**Table of density, mean nearest-neighbour distance and band gap for crystals that contain cadmium**

The table lists 6 crystals that contain cadmium. For each, it gives the density, mean nearest-neighbour distance and band gap. The values were calculated with PBE+D3(BJ) in GPAW. These calculations did not show whether every crystal here can be made. Some exist only on paper.

| crystal | structure | density (g/cm³) | mean nearest-neighbour distance (Å) | band gap (eV) |
|---|---|---|---|---|
| ZnCdAsI | P3m1 | 5.4 | 2.5943 | 0.2 |
| CdHgSeS | P3m1 | 6.5 | 2.5894 | 0.0 |
| TiCdCl2O2 | Pmm2 | 4.0 | 2.1602 | 2.1 |
| MgCd2SeS2 | P3m1 | 4.3 | 2.5166 | 1.1 |
| Zn2CdTe3 | P6_3mc | 5.8 | 2.6620 | 0.9 |
| Cd2HgSeS2 | P3m1 | 6.0 | 2.5531 | 0.2 |

Of all the crystals, TiCdCl2O2 reached the largest band gap: 2.1 eV. CdHgSeS had the smallest band gap: 0.0 eV. A larger band gap generally went with a lower density. This was a tendency, not a strict rule. The tendency failed for Zn2CdTe3 and ZnCdAsI. Zn2CdTe3 had a larger band gap (0.9 eV against 0.2 eV). But its density of 5.8 g/cm³ was higher than the 5.4 g/cm³ of ZnCdAsI.